**Results for change in volume per atom and distance to the site's neighbours of point defects in crystals that contain vanadium**

Calculated values of the change in volume per atom and distance to the site's neighbours are reported here for 9 point defects in crystals that contain vanadium. All calculations were carried out in the unnamed code at the r2SCAN level.

| crystal | crystal structure | defect | change in volume (%) | mean distance to neighbours (Å) |
|---|---|---|---|---|
| TiV3Al2C2 | P3m1 | Ge-doped, cell of 32 atoms | -0.281 | 2.81 |
| Ta2V3Mn | R-3m | 12.5% Ti | -0.271 | 2.94 |
| TaV4Cr | F-43m | Nb-doped, cell of 24 atoms | 0.163 | 2.92 |
| V3Bi3N8 | Pm | Hf-doped, cell of 28 atoms | 0.733 | 2.04 |
| V2Mn2O7 | C2/m | In-doped, cell of 33 atoms | 1.003 | 2.17 |
| V3Si | P4_2/mmc | 4.17% Ta, +1.5% biaxial strain in the (001) plane | 1.020 | 2.77 |
| YVO4 | I4_1/a | Ta-doped, cell of 24 atoms | 1.597 | 1.86 |
| VC | rock salt | 25% Ti | 3.200 | 2.09 |
| VB2 | P6/mmm | Ga-doped, cell of 24 atoms | 5.851 | 1.93 |

The smallest distance to the site's neighbours was calculated for Ta-doped YVO4 and the largest for Ta2V3Mn with 12.5% Ti, with values of 1.86 Å and 2.94 Å respectively. Crystals with a larger change in volume per atom tend to have a smaller distance to the site's neighbours. One exception is given by V3Si with 4.17% Ta, whose change in volume per atom (1.020 %) is larger than that of Hf-doped V3Bi3N8 (0.733 %) while its distance to the site's neighbours (2.77 Å) is larger than that of Hf-doped V3Bi3N8 (2.04 Å). The change in volume per atom is nearly the same for In-doped V2Mn2O7 (1.003 %) and V3Si with 4.17% Ta (1.020 %), but the distance to the site's neighbours differs clearly: 2.17 Å against 2.77 Å.